Calculated work function, mean nearest-neighbour distance and density of states near the Fermi level of films that contain carbon

For 11 films that contain carbon we calculated the work function, mean nearest-neighbour distance and density of states near the Fermi level with PBE in VASP. The values are set out in the following table.

| crystal | crystal structure | film | work function (eV) | mean nearest-neighbour distance (Å) | DOS within 0.2 eV of the Fermi level (states/eV per atom) |
|---|---|---|---|---|---|
| Ti4CN(100) | Cmmm | 10.6 Å | 3.6 | 2.0753 | 0.9 |
| Ti2CN(11-20) | R-3m | 7.6 Å | 3.6 | 2.0610 | 0.4 |
| Ta2NbC3(001) | – | 13 Å, Nb at the surface | 3.6 | 2.1867 | 0.3 |
| VC(001) | rock salt | 6.3 Å | 4.1 | 2.0144 | 0.6 |
| Si3GeSnC3(11-20) | P3m1 | 8.5 Å | 4.6 | 1.9570 | 0.3 |
| WC(10-10) | NiAs type | 12.6 Å | 4.6 | 2.1731 | 0.3 |
| TaW2CN2(010) | Amm2 | 4.4 Å | 4.5 | 2.0940 | 0.9 |
| ZrTaC2(10-10) | R-3m | 4.7 Å | 4.2 | 2.0999 | 0.7 |
| TaVC2(110) | P4/mmm | 6.5 Å | 3.8 | 2.0982 | 0.7 |
| HfC(001) | rock salt | 7.0 Å | 3.9 | 2.2697 | 0.2 |
| TaNbVC3(010) | Imm2 | 8.8 Å | 3.8 | 2.0916 | 0.5 |

Comparing work function with density of states near the Fermi level across the table shows no obvious pattern.